### Worked example: mean nearest-neighbour distance and density of crystals of space group P-43m

Using the unnamed code at the HSE06 level, we computed the mean nearest-neighbour distance and density of 6 crystals of space group P-43m. The table collects these results.

```
crystal   mean nearest-neighbour distance (Å)  density (g/cm³)
Ga4Bi3Sb                                2.708            6.828
Ga4BiSb3                                2.675            5.971
MgCd3S4                                 2.492            4.107
Mg3CdS4                                 2.465            2.787
Si4Ge3C                                 2.148            3.947
Si4GeC3                                 1.992            3.639
```

The mean nearest-neighbour distance ranges from 1.992 Å for Si4GeC3 to 2.708 Å for Ga4Bi3Sb. In most cases, the crystal with the larger mean nearest-neighbour distance also has the higher density. Compare Mg3CdS4 with Si4Ge3C. Although Mg3CdS4 has the larger mean nearest-neighbour distance of the two (2.465 Å against 2.148 Å), its density of 2.787 g/cm³ is lower than the 3.947 g/cm³ of Si4Ge3C.